**Mean nearest-neighbour distance and density computed for crystals that contain oxygen**

I calculated the mean nearest-neighbour distance and density of 11 crystals that contain oxygen with SevenNet-0, using SevenNet 0.13.0, and the values are collected in the table below.

| crystal | structure | mean nearest-neighbour distance (Å) | density (g/cm³) |
|---|---|---|---|
| LaInO | P4/nmm | 2.634 | 6.2 |
| BaPbO3 | cubic perovskite | 2.360 | 7.9 |
| KSrHfBiO6 | F-43m | 2.250 | 6.9 |
| Sr2NbPbO6 | P4/mmm | 2.235 | 6.2 |
| BaSrRu2O6 | I-42m | 2.152 | 6.7 |
| CaLaTi2O6 | Fm-3m | 2.126 | 5.1 |
| LaTiO3 | I4/mcm | 2.116 | 6.3 |
| Mg5ZnO6 | Cm | 2.029 | 3.4 |
| MgZn2CdO4 | I-42m | 2.027 | 5.1 |
| HfTiSi2O8 | I-4 | 1.737 | 6.0 |
| ZrSiO4 | P6_3mc | 1.691 | 2.1 |

BaPbO3 comes out on top in density at 7.9 g/cm³, while ZrSiO4 sits at the bottom with 2.1 g/cm³. There is a loose tendency for crystals with a higher density to have a larger mean nearest-neighbour distance too. Compare BaSrRu2O6 with LaInO. The density of BaSrRu2O6 is 6.7 g/cm³, that of LaInO 6.2 g/cm³, but the mean nearest-neighbour distance of BaSrRu2O6, 2.152 Å, is smaller than that of LaInO, 2.634 Å.